### Mean nearest-neighbour distance, in-plane Young's modulus and band gap for a set of single layers

The mean nearest-neighbour distance, in-plane Young's modulus and band gap in this table were calculated for 9 single layers with r2SCAN. The calculations were run in VASP 6.6.1.

| crystal | mean nearest-neighbour distance (Å) | in-plane Young's modulus (N/m) | band gap (eV) |
|---|---|---|---|
| Nb2Se3S | 2.5294 | 88.45 | 0.000 |
| TaSe2 | 2.5989 | 82.09 | 0.000 |
| GeBi2Te2Se2 | 2.9132 | 75.73 | 0.911 |
| B3P2N | 1.5922 | 173.71 | 1.179 |
| Sb | 2.8696 | 35.84 | 1.550 |
| GeI2 | 3.0155 | 25.47 | 2.405 |
| SrSnI2F2 | 2.7925 | 49.89 | 2.637 |
| Mg2BrCl3 | 2.4785 | 32.71 | 4.395 |
| CaCl2 | 2.7520 | 25.67 | 6.425 |

As a rule, though with some exceptions, the crystals with the larger band gaps have the lower in-plane Young's moduli. B3P2N goes against this trend. Its band gap is larger than that of TaSe2, 1.179 eV against 0.000 eV. Yet its in-plane Young's modulus is higher, 173.71 N/m against 82.09 N/m. Of all entries, GeI2 has the lowest in-plane Young's modulus at 25.47 N/m, and B3P2N the highest at 173.71 N/m.